### Computed volumes per atom across crystals of space group F-43m

For 9 crystals of space group F-43m, the table gives the volumes per atom. These are calculated values, obtained with PBE in VASP. The mean atomic mass in the table is taken from the formula, not from the calculations.

```
crystal  mean atomic mass (u)  volume per atom (Å³)
TaBr5                      97                  51.6
ScTeI4                    113                  35.1
SiSn5                     104                  27.9
Ge2Sn                      88                  25.4
CsOs2                     171                  23.3
Ge4P                       64                  22.8
SiAs3                      63                  22.4
Na4CoSi                    30                  22.3
Al5P                       28                  17.2
```

By and large, the mean atomic mass and the volume per atom rise together here: where the mean atomic mass is higher, the volume per atom is usually larger too. There are exceptions, CsOs2 among them. Its mean atomic mass (171 u) is higher than that of TaBr5 (97 u), while its volume per atom (23.3 Å³) is smaller than that of TaBr5 (51.6 Å³). At 51.6 Å³, TaBr5 tops the table in volume per atom, while Al5P sits at the bottom with 17.2 Å³.